Calculated values of minimum direct gap and electron affinity follow for 7 sheets that contain sulfur. Method: r2SCAN. Program: VASP 6.6.1. Relaxation of the structures was done first, with rev-vdW-DF2.

```
crystal           form  minimum direct gap (eV)  electron affinity (eV)
GeS           2 layers                    1.732                    3.42
Ge2SeS        2 layers                    1.516                    3.45
CdSnP2S6  single layer                    2.429                    3.70
GeSnS3        2 layers                    1.787                    3.93
WS2           3 layers                    1.955                    4.04
MoS2          4 layers                    1.801                    4.38
ZrSeS         2 layers                    1.544                    5.26
```

The minimum direct gap and the electron affinity show no obvious connection here. Ge2SeS (1.516 eV) and ZrSeS (1.544 eV) are close in minimum direct gap, yet their electron affinity values, 3.45 eV and 5.26 eV, differ clearly.